### Crystals that contain oxygen and their Young's modulus and volume per atom

Calculations with VASP 6.6.1 at the N12 level furnish the Young's modulus and volume per atom of the 12 crystals that contain oxygen collected in the following table. The mean atomic mass is not a result of the calculations but follows directly from the chemical formula.

| crystal | mean atomic mass (u) | Young's modulus (GPa) | volume per atom (Å³) |
|---|---|---|---|
| BaGeO3 (cubic perovskite) | 52 | 280 | 11.85 |
| SrO (rock salt) | 52 | 146 | 16.84 |
| BaTiO3 (R3m) | 47 | 129 | 12.76 |
| Rb2KNb3O9 (P3m1) | 42 | 84 | 13.24 |
| SrO (zinc blende) | 52 | 45 | 21.30 |
| BaO (rock salt) | 77 | 96 | 20.80 |
| SrO (P6_3/mmc) | 52 | 75 | 19.88 |
| BeO (rock salt) | 13 | 457 | 5.81 |
| K2O (rutile) | 31 | 21 | 25.58 |
| BaSrTi2O6 (R3m) | 42 | 144 | 12.26 |
| PbO (rock salt) | 112 | 101 | 17.53 |
| Rb2KTaNb2O9 (P3m1) | 48 | 83 | 13.11 |

A larger volume per atom tends to go with a lower Young's modulus in this table. The tendency does not hold for PbO and Rb2KTaNb2O9. Although the volume per atom of PbO is larger (17.53 Å³ as against 13.11 Å³), its Young's modulus of 101 GPa is higher than the 83 GPa of Rb2KTaNb2O9. A similar departure is seen for SrO (rock salt) relative to BaTiO3: with a volume per atom of 16.84 Å³ against 12.76 Å³, SrO (rock salt) has the larger value, and yet its Young's modulus is higher, 146 GPa compared with 129 GPa for BaTiO3.